# Calculated ionisation energy, band gap and electron affinity of films that contain oxygen

This table collects 11 films that contain oxygen together with their ionisation energy, band gap and electron affinity. The values come from calculations with PBE, run in VASP 6.6.1. Before these calculations, the crystal structures had been relaxed with a different method, r2SCAN.

| crystal | crystal structure | film | ionisation energy (eV) | band gap (eV) | electron affinity (eV) |
|---|---|---|---|---|---|
| ZrO2(001) | P2_1/c | 10.3 Å | 7.00 | 3.6 | 3.433 |
| TiO2(110) | P4_2/mnm | 6.5 Å | 7.43 | 2.4 | 5.022 |
| MgZnO2(11-20) | R-3m | 7.5 Å | 4.71 | 0.7 | 3.961 |
| SiO2(001) | rutile | 6.7 Å | 6.78 | 2.5 | 4.288 |
| Ta2O5(010) | Pmmn | 6.5 Å | 5.58 | 2.0 | 3.621 |
| MgSb2O6(100) | P4_2/mnm | 4.7 Å | 8.04 | 1.9 | 6.140 |
| HfO2(001) | Pbca | 10.1 Å | 7.24 | 3.7 | 3.503 |
| GeO2(110) | rutile | 9.4 Å | 7.60 | 1.5 | 6.060 |
| ScAlO3(11-20) | R3c | 10.1 Å | 6.61 | 3.9 | 2.731 |
| Nb2O5(010) | Pmmn | 12.9 Å | 5.79 | 1.4 | 4.424 |
| KClO3(11-20) | R3m | 8.6 Å | 6.49 | 5.4 | 1.100 |

The largest electron affinity belongs to MgSb2O6(100) (6.140 eV), and the smallest to KClO3(11-20) (1.100 eV). As a general tendency, the electron affinity is smaller where the band gap is larger. TiO2(110) and MgZnO2(11-20) go against this. With 2.4 eV, TiO2(110) has the larger band gap (for MgZnO2(11-20) it is 0.7 eV), but the electron affinity of TiO2(110), 5.022 eV, is larger than that of MgZnO2(11-20), 3.961 eV. We find the same kind of exception for SiO2(001) and Ta2O5(010). With 2.5 eV, SiO2(001) has the larger band gap, while Ta2O5(010) has 2.0 eV. The electron affinity of SiO2(001), however, is larger: 4.288 eV against 3.621 eV for Ta2O5(010).